This table collects defect formation energy and maximum gap near the Fermi level for 16 point defects in crystals that contain indium, all obtained from PBEsol calculations in VASP 6.6.1.

| crystal | crystal structure | defect | defect formation energy (eV) | max. gap near the Fermi level (eV) |
|---|---|---|---|---|
| Y2InN3 | I4/mmm | In interstitial, cell of 31 atoms | 7.142 | 0.59 |
| In7Te10 | R32 | In vacancy (site 3 of 3), cell of 33 atoms | 1.918 | 0.77 |
| Y3Sc4InN8 | Pmmm | Y-on-Sc antisite, cell of 32 atoms | 0.199 | 0.23 |
| CsInO2 | P6_3/mmc | In interstitial, cell of 33 atoms | 6.249 | 0.74 |
| Al2Ga3InN6 | R3 | N vacancy (site 1 of 4), cell of 23 atoms | 4.209 | 2.01 |
| Sc2GaInO6 | R3 | In-on-Ga antisite, cell of 40 atoms | 1.022 | 3.24 |
| AlGa2InO6 | R3 | Al-on-Ga antisite (site 1 of 2), cell of 40 atoms | -2.801 | 2.67 |
| AlGa2InP4 | P-4m2 | In-on-Ga antisite, cell of 32 atoms | 0.472 | 1.27 |
| Sc2AlIn2N5 | R3m | In vacancy (site 2 of 2), cell of 39 atoms | 4.460 | 1.84 |
| Al5InSb6 | C222 | H interstitial, cell of 25 atoms | 1.201 | 0.84 |
| AlGaInSb3 | Cm | Cu interstitial, cell of 37 atoms | 1.452 | 0.24 |
| AlIn3N4 | P3m1 | N vacancy (site 4 of 4), cell of 31 atoms | 1.473 | 1.02 |
| GaInO3 | Cm | In-on-Ga antisite (6-fold site), cell of 30 atoms | 0.623 | 1.46 |
| Sc4InN5 | R-3m | N vacancy (site 1 of 3), cell of 29 atoms | 3.638 | 0.60 |
| YAl6GaIn4N12 | P1 | N vacancy (site 8 of 12), cell of 23 atoms | 4.732 | 1.57 |
| InGaZnO4 | R3m | Ag interstitial, cell of 29 atoms | 4.591 | 0.49 |

The In-on-Ga antisite in Sc2GaInO6 has the largest maximum gap near the Fermi level in the table, 3.24 eV, and the Y-on-Sc antisite in Y3Sc4InN8 the smallest, 0.23 eV. The data give no clear link between the maximum gap near the Fermi level and the defect formation energy.

The defects are neutral. Their energies are for atoms exchanged with the pure elements.